## Crystals of space group R3m that contain phosphorus: calculated lattice parameter c and density

This table collects our PW91 results for the lattice parameter c and density of 7 crystals of space group R3m that contain phosphorus. We run all calculations in GPAW.

```
crystal    c (Å)  density (g/cm³)
AlBP2    17.9251              2.6
GaAlP2   19.1219              3.1
Al2AsP   19.4589              3.0
Ga2AsP   19.5728              4.5
GaInP2   19.9469              4.3
AlGaSbP  20.3977              4.1
In2AsP   21.0019              5.0
```

We see density and lattice parameter c move together in most rows: a crystal with a higher density usually has a larger lattice parameter c. Ga2AsP and AlGaSbP go against this tendency: Ga2AsP has the higher density (4.5 g/cm³ against 4.1 g/cm³), yet its lattice parameter c is smaller, 19.5728 Å against 20.3977 Å. The 4 crystals that contain aluminium have a mean density of 3.2 g/cm³, the others one of 4.6 g/cm³. AlBP2 gives the lowest density we find in this table, 2.6 g/cm³, while In2AsP gives the highest density, 5.0 g/cm³.